## The work function, mean nearest-neighbour distance and surface energy of films that contain cobalt

For a first look at films that contain cobalt, the table shows the work function, mean nearest-neighbour distance and surface energy of 15 of them, as calculated with r2SCAN in VASP.

| crystal | crystal structure | film | work function (eV) | mean nearest-neighbour distance (Å) | surface energy (J/m²) |
|---|---|---|---|---|---|
| CoP(100) | Pnma | 5.0 Å | 5.25 | 2.1631 | 2.3 |
| CoSi2(111) | fluorite | 18.4 Å | 5.25 | 2.2907 | 1.7 |
| Co2NiSi6(11-20) | P-3m1 | 7.5 Å | 5.09 | 2.2917 | 1.8 |
| FeCo3(111) | Cu3Au type | 6.0 Å | 4.98 | 2.4623 | 2.5 |
| CoNiSi4(100) | Pmmn | 5.6 Å | 4.98 | 2.2905 | 1.8 |
| CoNiPdSi6(100) | Imm2 | 7.7 Å | 4.94 | 2.3282 | 1.3 |
| Al3CoNiCu(010) | Amm2 | 6.1 Å | 4.75 | 2.4457 | 1.7 |
| CoNiGe2(010) | Pmn2_1 | 15.9 Å | 4.75 | 2.3262 | 2.4 |
| Co2SiGe(001) | P2_1 | 9.0 Å | 4.57 | 2.2744 | 2.0 |
| CoGe(001) | P2_13 | 7.0 Å | 4.54 | 2.3310 | 1.4 |
| CoNi3Si4(010) | Pmc2_1 | 11.3 Å | 4.34 | 2.2431 | 2.9 |
| NbAlCo2(110) | P4/mmm | 3.9 Å | 4.20 | 2.4612 | 2.3 |
| TaCo2(10-10) | P6_3/mmc | 4.1 Å | 4.10 | 2.3829 | 3.0 |
| TiAl2Co(11-20) | R3m | 8.5 Å | 3.54 | 2.3819 | 1.4 |
| LiCoAs(001) | P4/nmm | 6.1 Å | 3.02 | 2.4359 | 0.4 |

Knowing the mean nearest-neighbour distance of a crystal here does not tell you much about its surface energy.